## Crystals that contain carbon: minimum direct gaps

For 14 crystals that contain carbon, the minimum direct gaps listed here come from calculations with HSE06@PBE, carried out in GPAW 26.7.0. The crystal structures used here had previously been brought to equilibrium with r2SCAN. The mean atomic mass shown alongside follows from the formula alone and is not a calculated result.

\begin{tabular}{lrr}
\hline
crystal & mean atomic mass (u) & minimum direct gap (eV) \\
\hline
HfC (zinc blende) & 95.25 & 1.1 \\
Mg4CBr4 (I4/mmm) & 47.65 & 1.8 \\
Cs2PtC2 (P-3m1) & 96.98 & 2.1 \\
HfSi3C4 (P3m1) & 38.85 & 2.1 \\
Hf2Si3C5 (P3m1) & 50.13 & 2.2 \\
Ag2CO3 (P6\_3/mmc) & 45.96 & 2.4 \\
CsCdCO3F (P-6m2) & 46.33 & 3.2 \\
KTeCN (Pbcm) & 48.18 & 3.8 \\
KAsCO (R3m) & 35.51 & 4.0 \\
SrC2S2N2 (C2/c) & 29.11 & 5.1 \\
KCSN (Pbcm) & 24.29 & 5.4 \\
CsCSN (Pnma) & 47.75 & 5.5 \\
Na2CO3 (C2/m) & 17.66 & 6.0 \\
CaCO3 (P321) & 20.02 & 7.5 \\
\hline
\end{tabular}

There is a general trend linking the two properties. Crystals whose mean atomic mass is higher mostly have a minimum direct gap that is smaller. The comparison between KTeCN and HfSi3C4 breaks the pattern. The mean atomic mass is 48.18 u for KTeCN and 38.85 u for HfSi3C4, but the minimum direct gap of KTeCN, 3.8 eV, is larger than the 2.1 eV found for HfSi3C4. These calculations say nothing about whether each crystal can be made in practice, and a few of them have so far existed only on paper.